For 9 crystals that contain aluminium, the band gaps were calculated with r2SCAN+rVV10, using VASP. The results are collected in the table that follows. All structures entered the calculations already relaxed, the relaxation having been done with PBEsol. The column for mean atomic mass stands apart from the others, since it is obtained from the formula alone.

| crystal | mean atomic mass (u) | band gap (eV) |
|---|---|---|
| Sc3AlN4 (Imm2) | 27.23 | 1.24 |
| Al5RuW2 (P4/mmm) | 75.46 | 0.00 |
| AlTlCu (Fmmm) | 98.30 | 0.00 |
| AlNiRu (Cmcm) | 62.25 | 0.00 |
| GaAlSb2 (P3m1) | 85.06 | 0.51 |
| AlBN2 (Pmn2_1) | 16.45 | 4.70 |
| Y2Al3GaN6 (P1) | 34.38 | 2.72 |
| AlGa2InSb2As2 (Pm) | 84.33 | 0.53 |
| AlIn3P4 (I-42m) | 61.92 | 1.71 |

Broadly speaking, band gap and mean atomic mass move in opposite directions in this table. The tendency does not hold everywhere. For GaAlSb2, the band gap is 0.51 eV, above the 0.00 eV of Al5RuW2, but the mean atomic mass of GaAlSb2, 85.06 u, is higher than that of Al5RuW2, 75.46 u.

Also at odds with the trend are AlGa2InSb2As2 and AlNiRu. The band gap of AlGa2InSb2As2, 0.53 eV, is larger than that of AlNiRu, 0.00 eV, whereas the mean atomic mass of AlGa2InSb2As2, 84.33 u, is higher than the 62.25 u found for AlNiRu. Averaged over the 3 crystals that contain nitrogen, the band gap is 2.89 eV. For the remainder, the average is 0.46 eV.